Gap between filled and empty levels, outward shift of the neighbours and maximum shift of a host atom of sulfur vacancies in crystals that contain sulfur

Here you will find calculated values of the gap between filled and empty levels, outward shift of the neighbours and maximum shift of a host atom for 13 sulfur vacancies in crystals that contain sulfur. The calculations were done with PBE in GPAW.

| crystal | crystal structure | defect | gap between filled and empty levels (eV) | mean outward shift of neighbours (Å) | max. shift of a host atom (Å) |
|---|---|---|---|---|---|
| ScAlCS | Pmm2 | S vacancy, cell of 31 atoms | 0.062 | -0.043 | 0.08 |
| La2SO2 | P-3m1 | S vacancy, cell of 29 atoms | 0.323 | -0.003 | 0.02 |
| AlGa3S6 | Cm | S vacancy (site 3 of 6), cell of 29 atoms | 0.904 | -0.003 | 0.83 |
| MoS2 | – | S vacancy, sheet, cell of 35 atoms | 1.055 | -0.005 | 0.08 |
| Pt4SeS7 | – | S vacancy (site 3 of 3), sheet, cell of 35 atoms | 0.793 | -0.022 | 0.06 |
| ZrSn3S8 | R-3m | S vacancy (next to 3 Sn), cell of 23 atoms | 0.473 | 0.061 | 0.58 |
| Ga2Se2S | P1 | S vacancy (site 2 of 2), cell of 29 atoms | 1.344 | -0.064 | 0.72 |
| Ga2S3 | Cc | S vacancy (site 2 of 3), cell of 29 atoms | 1.353 | -0.038 | 0.68 |
| LiHS | Pcca | S vacancy (site 2 of 2), cell of 47 atoms | 3.595 | -1.518 | 1.52 |
| HfTeS | – | S vacancy, sheet, cell of 35 atoms | 0.000 | 0.457 | 0.46 |
| SiS2 | I-42d | S vacancy, cell of 29 atoms | 2.769 | -0.347 | 0.58 |
| AlGaS3 | C2/m | S vacancy (next to 1 Al and 2 Ga), cell of 29 atoms | 1.222 | -0.161 | 0.52 |
| Zn2TeS | P-4m2 | S vacancy, cell of 31 atoms | 1.470 | 0.114 | 0.75 |

In most cases, a crystal whose maximum shift of a host atom is larger also has a gap between filled and empty levels that is larger, although there are exceptions. Not every pair follows the trend. The S vacancy in AlGa3S6, whose maximum shift of a host atom is larger than that of the S vacancy in SiS2 (0.83 Å versus 0.58 Å), has a gap between filled and empty levels of 0.904 eV, which is smaller than the 2.769 eV found for the S vacancy in SiS2. A further exception is the S vacancy in ZrSn3S8 compared with the S vacancy in MoS2: the S vacancy in ZrSn3S8 has the larger maximum shift of a host atom (0.58 Å against 0.08 Å), yet its gap between filled and empty levels of 0.473 eV is smaller than the 1.055 eV found for the S vacancy in MoS2. The maximum shift of a host atom ranges from 0.02 Å for the S vacancy in La2SO2 to 1.52 Å for the S vacancy in LiHS.